The table lists 14 films that contain silicon. For each one it gives the minimum direct gap and ionisation energy. All values were calculated with r2SCAN in VASP 6.6.1. The structures used here come from an earlier relaxation with PBE, which is another method.

\begin{tabular}{lrrrr}
\hline
crystal & crystal structure & film & minimum direct gap (eV) & ionisation energy (eV) \\
\hline
Si4GeSn(010) & Imm2 & 8.1 Å, H-capped & 1.095 & 4.65 \\
SiGe2Sn3C6(010) & Cm & 15.3 Å & 0.808 & 5.14 \\
Si3N4(0001) & P6\_3/m & 5.9 Å & 2.693 & 6.40 \\
MgSiN2(100) & Pna2\_1 & 13.3 Å & 2.718 & 4.97 \\
Si5Se2O8(001) & – & 9 Å, Se at the surface & 2.882 & 6.77 \\
Si2Ge3Sn(11-20) & P3m1 & 6.2 Å, H-capped & 1.710 & 4.89 \\
SiO2(0001) & P3\_121 & 5.5 Å & 4.007 & 8.68 \\
Si3Sn(11-20) & R3m & 8.1 Å, H-capped & 1.388 & 4.83 \\
Si2Ge(010) & Imm2 & 17.7 Å, H-capped & 1.087 & 4.68 \\
Si2SeO3(0001) & – & 7 Å, Se at the surface & 2.792 & 6.74 \\
SiC(10-10) & P6\_3mc & 10.7 Å, H-capped & 2.957 & 5.18 \\
SiGe5(11-20) & P3m1 & 8.1 Å, H-capped & 1.497 & 4.68 \\
Si2GeSn(11-20) & P3m1 & 6.2 Å, H-capped & 2.593 & 5.25 \\
SiGeO4(010) & P2\_1/c & 8.7 Å & 3.422 & 8.88 \\
\hline
\end{tabular}

As a rule, a higher ionisation energy comes with a larger minimum direct gap. There may be exceptions. Take SiGe2Sn3C6(010) and SiGe5(11-20). The ionisation energy of SiGe2Sn3C6(010) is higher (5.14 eV vs. 4.68 eV), but its minimum direct gap is smaller (0.808 eV vs. 1.497 eV). This goes against the trend.